For 17 crystals that contain fluorine, the table gives the maximum zone-centre phonon frequency without LO shift and density as PET-MAD-S 1.6 calculations in UPET 0.3.1 yield them.

```
crystal,structure,"max. phonon at Γ, no LO shift (cm⁻¹)",density (g/cm³)
NaAsF4,R-3m,437.19,3.819
K2CdCl2F2,I4/mmm,427.88,2.727
La2BiClF2,P4mm,281.84,6.821
CuSbF4,Cmmm,413.20,4.842
InCuNF,P3m1,573.48,5.759
YSc2F9,Cmmm,626.53,2.723
BaGaAgF6,P312,529.95,4.657
Na3ScCl4F2,I4/mmm,552.76,1.645
RbMgF3,cubic perovskite,408.96,4.151
Li2AgF3,P6_3/mcm,533.52,4.590
TaO2F,P4/mmm,525.94,6.364
Ba2MgF6,P-3m1,573.37,4.606
Ca2MgF6,P-3m1,471.78,3.277
Sr4Cl5F3,P-43m,247.73,3.324
SrCaF4,P4/mmm,370.60,3.797
Y3Si2F,P-4m2,337.16,4.001
Pb2BrClF2,P4mm,280.09,7.275
```

Across the table, the maximum zone-centre phonon frequency without LO shift and the density appear unrelated. At the top of the range in density stands Pb2BrClF2 with 7.275 g/cm³. At the bottom stands Na3ScCl4F2 with 1.645 g/cm³.